The table below gives calculated band gaps for 11 crystals of 5 elements, obtained with PBE0@PBE as implemented in GPAW. Geometry relaxation was done separately with LDA, and the resulting structures were used as they stood. Mean atomic mass depends only on the formula, so it is listed as given rather than computed.

```
crystal              mean atomic mass (u)  band gap (eV)
Li2SnBiAsS6 (P3)                       55           1.69
Ba6Na2TaBiO12 (R-3)                    66           4.61
NaLiTaNbO6 (R3)                        40           5.87
Ba6Na2BiSbO12 (R-3)                    63           4.64
Zn2AlGa2InO8 (Pm)                      39           4.32
Tl2SnBiAsS6 (P3)                       91           1.95
CsZnBAs2O8 (P-1)                       37           6.55
Cs4GeSnPb2I12 (Pm)                    133           3.25
ZrSi2GeN4O2 (P1)                       31           5.83
Ba6Na2BiAsO12 (R-3)                    61           4.47
CsZnBP2O8 (P-1)                        31           8.10
```

There is a broad tendency for a higher mean atomic mass to go with a smaller band gap. One counter-example is Ba6Na2TaBiO12, whose mean atomic mass of 66 u is higher than the 55 u of Li2SnBiAsS6. Even so, its band gap is larger, at 4.61 eV compared with 1.69 eV. Splitting the table, the 3 crystals that contain tin average 2.30 eV in band gap, and the remainder 5.55 eV. At 8.10 eV, the band gap of CsZnBP2O8 is the largest in the table, whereas that of Li2SnBiAsS6, at 1.69 eV, is the smallest.